Crystals of space group I4/mmm: maximum zone-centre phonon frequency without LO shift, minimum optical phonon frequency, band gap and mean nearest-neighbour distance

For 7 crystals of space group I4/mmm, the maximum zone-centre phonon frequency without LO shift, minimum optical phonon frequency, band gap and mean nearest-neighbour distance were calculated with rev-vdW-DF2 in VASP. The values are given below.

| crystal | max. phonon at Γ, no LO shift (cm⁻¹) | min. optical phonon at Γ (cm⁻¹) | band gap (eV) | mean nearest-neighbour distance (Å) |
|---|---|---|---|---|
| PdSn2 | 122 | 58.7 | 0.00 | 2.8851 |
| Cd2Pd | 142 | 100.3 | 0.00 | 2.8122 |
| WAs2 | 199 | 120.5 | 0.00 | 2.6747 |
| LiI | 251 | 44.0 | 3.80 | 2.8218 |
| LiBr | 258 | 64.7 | 4.44 | 2.6134 |
| LiCl | 274 | 101.8 | 5.49 | 2.4670 |
| LiF | 460 | 173.9 | 6.94 | 1.9442 |

As a rule, the band gap rises with the maximum zone-centre phonon frequency without LO shift in this table. Mean band gap: 5.17 eV for the 4 crystals that contain lithium, 0.00 eV for all others.